The net spin moment per atom and work function of films that contain manganese

Set out below are the net spin moment per atom and work function of 13 films that contain manganese. Every value was calculated with SIESTA 5.4.2, using LDA. The calculations start from structures that had been relaxed with PBEsol.

| crystal | crystal structure | film | net moment per atom (μB) | work function (eV) |
|---|---|---|---|---|
| MnFe2Ni3(001) | P2/m | 18.2 Å | 1.5 | 4.96 |
| MnCoSi(010) | Pnma | 7.2 Å | 1.2 | 4.74 |
| MnFe3NiPt(110) | P4mm | 5.4 Å | 2.2 | 4.71 |
| TaMn2Al(110) | Heusler | 8.4 Å | 0.7 | 4.62 |
| MnAlNi2(110) | Heusler | 4.0 Å | 1.1 | 4.58 |
| Mn3Sn(0001) | P6_3/mmc | 8.5 Å | 1.5 | 4.58 |
| MnZn2Au(110) | P4/mmm | 5.9 Å | 0.8 | 4.57 |
| MnNiSb(110) | half-Heusler | 10.3 Å | 1.3 | 4.46 |
| TiMnGa2(110) | Pmmm | 8.8 Å | 0.5 | 4.45 |
| Mn2Sb(100) | P4/nmm | 9.7 Å | 1.9 | 4.25 |
| CaMn2Sb2(11-20) | P-3m1 | 4.2 Å | 1.5 | 4.04 |
| CsMn2P2(101) | I4/mmm | 3.6 Å | 1.3 | 4.00 |
| MnCo2O3(001) | – | 12 Å, Mn at the surface | 1.6 | 3.84 |

- As far as these crystals are concerned, the work function and the net spin moment per atom seem to vary independently.
- A similar work function does not guarantee a similar net spin moment per atom: Mn3Sn(0001) (4.58 eV) and MnZn2Au(110) (4.57 eV) have net spin moments per atom of 1.5 μB and 0.8 μB respectively.
- No crystal in the table exceeds MnFe2Ni3(001) in work function (4.96 eV), and none falls below MnCo2O3(001) (3.84 eV).
- Averaged over the 4 crystals that contain nickel, the work function is 4.68 eV, compared with 4.34 eV for the others.